This table holds calculated values of change in volume per atom and distance to the site's neighbours for 9 point defects in crystals that contain zinc. The calculations used PET-OMAD-S and were run in UPET.

```
crystal     crystal structure                                              defect  change in volume (%)  mean distance to neighbours (Å)
ZnHgS2                 P6_3mc                          Br-doped, cell of 32 atoms                  2.22                             2.78
ZnCu2SiTe4              I-42m                          Au-doped, cell of 32 atoms                  0.27                             2.69
Zn3Pt3Ge2                  Pm                                            16.7% Mg                 -0.10                             2.69
ZnSnSb2                 I-42d                          Ge-doped, cell of 40 atoms                 -0.98                             2.68
MgZn2Te3                   Cm                                              25% Al                 -0.61                             2.64
Cu2ZnSnS4                 I-4                          In-doped, cell of 32 atoms                  2.13                             2.49
Zn2CdHgS4                P3m1  6.25% As, +2.4% biaxial strain in the (0001) plane                  0.52                             2.44
Zn5CdS6                  P3m1                          As-doped, cell of 36 atoms                  0.79                             2.41
ZnSnO3                    R-3                                            12.5% Ta                 -0.12                             2.01
```

Sorting the crystals by distance to the site's neighbours gives no recognizable pattern in the change in volume per atom. The distance to the site's neighbours is largest for Br-doped ZnHgS2 at 2.78 Å and smallest for ZnSnO3 with 12.5% Ta at 2.01 Å.